### Density of states near the Fermi level and volume per atom of crystals of space group P-4m2 that contain nitrogen

For 11 crystals of space group P-4m2 that contain nitrogen, the density of states near the Fermi level and volume per atom given here were calculated with PBEsol, using VASP. The mean atomic mass follows from the formula, so it is not a calculated result.

```
crystal    DOS within 0.2 eV of the Fermi level (states/eV per atom)  volume per atom (Å³)  mean atomic mass (u)
NaVCuN2                                                        0.381                13.228                    33
CrFeN2                                                         0.823                 9.525                    34
KVCuN2                                                         0.398                14.971                    36
KMnCuN2                                                        0.491                15.067                    37
B2SbN                                                          0.353                11.770                    39
Mn2NCl                                                         0.665                14.203                    40
GaAsN2                                                         0.229                12.891                    43
AlInSb2N4                                                      0.351                15.373                    55
KCuWN2                                                         0.586                16.517                    63
Ga4Sb3N                                                        0.222                23.332                    82
In2SbN                                                         0.425                23.654                    91
```

The volume per atom is largest for In2SbN and smallest for CrFeN2, with values of 23.654 Å³ and 9.525 Å³. Where the volume per atom is larger, the mean atomic mass is mostly higher as well. Not every pair follows the pattern. For KVCuN2 and GaAsN2, the volumes per atom are 14.971 Å³ and 12.891 Å³, so KVCuN2 has the larger volume per atom, yet the mean atomic masses are 36 u and 43 u, and the mean atomic mass of KVCuN2 is the lower one.